The table below lists the calculated electron affinity, ionisation energy and band gap of 9 films with (11-20) faces, obtained with PBE in GPAW 26.7.0.

```
crystal           crystal structure                     film  electron affinity (eV)  ionisation energy (eV)  band gap (eV)
ScAlN2(11-20)                  R-3m                    4.6 Å                   3.398                    3.63           0.24
Sc2AlInN4(11-20)               P3m1                    6.9 Å                   2.918                    4.45           1.54
Ge5Sn(11-20)                   P3m1          8.4 Å, H-capped                   3.813                    4.52           0.70
SiGe4Sn(11-20)                 P3m1          6.2 Å, H-capped                   3.524                    4.69           1.17
SiSn(11-20)                    P3m1          6.4 Å, H-capped                   3.515                    4.78           1.26
AlGaAsN(11-20)                  R3m                    5.4 Å                   4.640                    4.92           0.28
Si6GeC(11-20)                  P3m1                    9.2 Å                   4.516                    4.93           0.42
LiGaTe2(11-20)                    –  11 Å, Te at the surface                   4.526                    5.20           0.68
MgCdSe2(11-20)                 P3m1                    8.6 Å                   4.010                    6.07           2.06
```

As a rule, though not without exceptions, a larger electron affinity goes together with a higher ionisation energy in this table. AlGaAsN(11-20) runs against this trend. Its electron affinity is larger than that of MgCdSe2(11-20) (4.640 eV against 4.010 eV), yet its ionisation energy is lower (4.92 eV against 6.07 eV). Reading down the column, MgCdSe2(11-20) has the highest ionisation energy, 6.07 eV, and ScAlN2(11-20) the lowest, 3.63 eV.